### Computed formation energy, volume per atom and density: crystals of three elements

Each row of the table below is one of 10 crystals of three elements. The columns give the formation energy, volume per atom and density, which we calculated with PBEsol in VASP 6.6.1.

```
crystal	structure	formation energy (eV/atom)	volume per atom (Å³)	density (g/cm³)
Zr3PbO8	Cmmm	-2.83	13.1	6.432
ScInO2	P6_3/mmc	-2.54	14.2	5.588
NaMoO3	cubic perovskite	-2.13	11.5	4.811
SrPbO3	Imma	-1.82	14.8	7.671
CaMg2S3	P-3m1	-1.71	19.0	2.698
Ta2VC3	P-3m1	-0.59	10.3	12.088
MnCoB	Cm	-0.37	8.5	8.084
Cs4BrN	P-43m	-0.19	66.1	2.618
Ag5AuSn2	Amm2	-0.06	18.2	11.102
Mg14GaW	Amm2	0.14	20.6	2.992
```

Looking down the volume per atom column, we found the largest value for Cs4BrN (66.1 Å³) and the smallest for MnCoB (8.5 Å³). When we sorted the crystals by volume per atom, the density mostly went the other way: where the volume per atom was larger, the density was usually lower.

The trend breaks for Ag5AuSn2 and NaMoO3. Although the volume per atom of Ag5AuSn2 is larger (18.2 Å³, compared with 11.5 Å³ for NaMoO3), the density of Ag5AuSn2 is higher (11.102 g/cm³, compared with 4.811 g/cm³). We found that Ag5AuSn2 had both the larger volume per atom and the higher density. The heavier atoms of Ag5AuSn2 accounted for this: their mean mass was 121.7 u, compared with 33.4 u for NaMoO3. Dividing mean atomic mass by volume per atom gives density, so the mass difference decided the result.